Calculated formation energy and mean nearest-neighbour distance of crystals of space group P6/mmm

Below, the formation energy and mean nearest-neighbour distance are listed for 13 crystals of space group P6/mmm. These values were obtained from calculations with SevenNet-l3i5 in SevenNet.

<table>
<tr><th>crystal</th><th>formation energy (eV/atom)</th><th>mean nearest-neighbour distance (Å)</th></tr>
<tr><td>ZrRh3B2</td><td>-0.603</td><td>2.3151</td></tr>
<tr><td>Gd2O3</td><td>-3.269</td><td>2.3363</td></tr>
<tr><td>PtPb</td><td>-0.127</td><td>2.9167</td></tr>
<tr><td>LaNi5</td><td>-0.312</td><td>2.5223</td></tr>
<tr><td>LaRu3Pb2</td><td>0.192</td><td>2.8631</td></tr>
<tr><td>ZrIr3B2</td><td>-0.555</td><td>2.3629</td></tr>
<tr><td>MgCo6Ge6</td><td>-0.261</td><td>2.4451</td></tr>
<tr><td>IrPb</td><td>0.246</td><td>2.8572</td></tr>
<tr><td>YCo4B</td><td>-0.328</td><td>2.2526</td></tr>
<tr><td>ZrCo3B2</td><td>-0.591</td><td>2.1926</td></tr>
<tr><td>CaPt5</td><td>-0.539</td><td>2.7711</td></tr>
<tr><td>MgCo6Si6</td><td>-0.483</td><td>2.3642</td></tr>
<tr><td>InNi3Sn2</td><td>-0.239</td><td>2.6340</td></tr>
</table>

A tendency can be seen for the formation energy to be higher where the mean nearest-neighbour distance is larger. Against this tendency, ZrIr3B2 has a larger mean nearest-neighbour distance than YCo4B (2.3629 Å against 2.2526 Å) and still a lower formation energy (-0.555 eV/atom against -0.328 eV/atom).

Another case of this kind is given by CaPt5 and MgCo6Ge6. The mean nearest-neighbour distance of CaPt5 is larger, at 2.7711 Å against 2.4451 Å, but the formation energy of CaPt5 is lower, with -0.539 eV/atom compared with -0.261 eV/atom for MgCo6Ge6. When one element is exchanged for heavier members of the same group, as in ZrCo3B2 -0.591 eV/atom, ZrRh3B2 -0.603 eV/atom, ZrIr3B2 -0.555 eV/atom, the formation energy does not rise or fall throughout. A mean formation energy of 0.104 eV/atom is found for the 3 crystals that contain lead, compared with -0.718 eV/atom for the rest. The mean nearest-neighbour distance is almost equal for ZrRh3B2 (2.3151 Å) and Gd2O3 (2.3363 Å), whereas the formation energy differs clearly, at -0.603 eV/atom against -3.269 eV/atom.